### Crystals that contain molybdenum: density, mean nearest-neighbour distance, Young's modulus and transverse speed of sound

This page collects calculated density, mean nearest-neighbour distance, Young's modulus and transverse speed of sound for 14 crystals that contain molybdenum. The calculations used PET-OMAD-S in UPET.

```
crystal     structure  density (g/cm³)  mean nearest-neighbour distance (Å)  Young's modulus (GPa)  transverse speed of sound (km/s)
ZrTi2Mo2N5       C2/m            7.383                                2.075                 217.54                               3.3
ZrMoCN         P4/mmm            8.030                                2.204                 349.62                               4.1
Mo3PC2            R32            8.195                                2.242                 418.42                               4.5
Mo2BAs          P-6m2            8.681                                2.339                 345.60                               4.0
Mo3Si           Pm-3n            9.141                                2.502                 346.52                               3.9
RuMo3Ge4           R3            9.508                                2.477                 250.31                               3.2
GaMo6P           Pm-3            9.755                                2.488                 325.73                               3.6
NbMo2            Fmmm            9.866                                2.703                 203.34                               2.8
TiTaMo2          Pmmm           11.024                                2.704                 125.60                               2.0
TaMoN2           Pmm2           12.332                                2.185                 436.19                               3.7
TaMoN           I-4m2           13.048                                2.101                 362.37                               3.3
PtIrMo6          Pm-3           13.205                                2.538                 258.81                               2.7
WMo2           I4/mmm           13.459                                2.717                 274.26                               2.8
W2Mo           I4/mmm           16.474                                2.725                 296.64                               2.6
```

A higher transverse speed of sound mostly goes with a higher Young's modulus here. ZrTi2Mo2N5 and W2Mo go against this tendency. ZrTi2Mo2N5 has the higher transverse speed of sound (3.3 km/s against 2.6 km/s), but its Young's modulus is lower (217.54 GPa against 296.64 GPa).

Another exception is ZrMoCN compared with TaMoN2. The higher transverse speed of sound belongs to ZrMoCN, with 4.1 km/s versus 3.7 km/s for TaMoN2. The Young's modulus of ZrMoCN is still lower, at 349.62 GPa versus 436.19 GPa for TaMoN2. The highest transverse speed of sound in the table belongs to Mo3PC2, at 4.5 km/s. The lowest belongs to TiTaMo2, at 2.0 km/s.